Table of crystals of space group Pmm2 with their band gaps

I calculated the band gaps for 7 crystals of space group Pmm2 with r2SCAN, using VASP, and put the results in the table below. For the geometries, I used structures that had already been relaxed with PBEsol, a different method. The values for mean atomic mass follow from the formula alone and weren't calculated.

| crystal | band gap (eV) | mean atomic mass (u) |
|---|---|---|
| CaTi2PbO6 | 2.8 | 44 |
| V2SnPbH2 | 0.0 | 72 |
| SrTi2PbO6 | 2.5 | 49 |
| Ta3SbO10 | 1.8 | 59 |
| CdCuSeS | 0.0 | 72 |
| BaTi2PbO6 | 2.4 | 54 |
| ZrHf3 | 0.0 | 157 |

Look at CaTi2PbO6 2.8 eV, SrTi2PbO6 2.5 eV, BaTi2PbO6 2.4 eV: one element changes down a group, and the band gap decreases every time. The mean atomic mass and the band gap tend to move in opposite directions here. Where the mean atomic mass is higher, the band gap is usually smaller. Averaged over the 4 crystals that contain oxygen, the band gap is 2.4 eV, compared with 0.0 eV for the others.